**Computed effective hole mass, band gap and ionisation energy across single layers**

For each of 6 single layers, the effective hole mass, band gap and ionisation energy were calculated with optB86b-vdW, using VASP 6.6.1, and are entered in the table. Geometries: taken from a prior relaxation with PBE+D3(BJ).

| crystal | hole mass (mₑ) | band gap (eV) | ionisation energy (eV) |
|---|---|---|---|
| MgH2O2 | 1.1 | 2.956 | 4.6 |
| WSeS | 0.5 | 1.792 | 5.5 |
| MoS2 | 0.6 | 1.790 | 6.1 |
| HfS2 | 0.3 | 1.196 | 6.5 |
| ZrS2 | 0.3 | 1.084 | 6.5 |
| SnS2 | 0.5 | 1.515 | 6.9 |

- The highest ionisation energy in the table is that of SnS2 (6.9 eV), the lowest that of MgH2O2 (4.6 eV).
- The band gap broadly runs against the ionisation energy: a higher ionisation energy usually comes with a smaller band gap.
- Compare SnS2 with ZrS2: SnS2 has the higher ionisation energy (6.9 eV against 6.5 eV) but the larger band gap (1.515 eV against 1.084 eV).